This section collects the maximum zone-centre phonon frequency without LO shift, Young's modulus and formation energy of 12 crystals that contain arsenic. Every value was obtained from PET-MAD-S 1.6 calculations carried out in UPET.

| crystal | structure | max. phonon at Γ, no LO shift (cm⁻¹) | Young's modulus (GPa) | formation energy (eV/atom) |
|---|---|---|---|---|
| Hf3Ru3As2P | P-6 | 343.71 | 221.98 | -0.9501 |
| Zr5As4 | P6_3/mcm | 287.74 | 157.94 | -1.1549 |
| Zr2SiAs | Pmn2_1 | 339.96 | 128.65 | -0.9515 |
| In8AsN7 | Cm | 578.04 | 122.15 | -0.0600 |
| Al3In2SbAs4 | R3m | 379.41 | 76.67 | -0.4320 |
| Cu3AsP | Pmm2 | 363.59 | 75.98 | 0.0504 |
| Al2In2SbAs3 | Pm | 350.77 | 74.71 | -0.3892 |
| In6AsP5 | C222 | 323.74 | 74.69 | -0.3740 |
| Ca4NbAsS8 | C2/m | 374.25 | 67.04 | -1.4982 |
| Cd3AsP | Cmme | 260.05 | 53.74 | 0.0283 |
| Mg2AsBr | R3m | 368.87 | 33.19 | -0.9530 |
| CsAsTe2 | P4/mbm | 191.29 | 19.15 | -0.3621 |

Neither a rising nor a falling tendency of the Young's modulus with the maximum zone-centre phonon frequency without LO shift can be made out in these data. For the 4 crystals that contain indium, the maximum zone-centre phonon frequency without LO shift averages 407.99 cm⁻¹. The remaining entries average 316.18 cm⁻¹.

Although the maximum zone-centre phonon frequency without LO shift of Hf3Ru3As2P (343.71 cm⁻¹) is close to that of Zr2SiAs (339.96 cm⁻¹), the Young's modulus is 221.98 GPa for the one and 128.65 GPa for the other. The maximum zone-centre phonon frequency without LO shift ranges from 191.29 cm⁻¹ for CsAsTe2 to 578.04 cm⁻¹ for In8AsN7.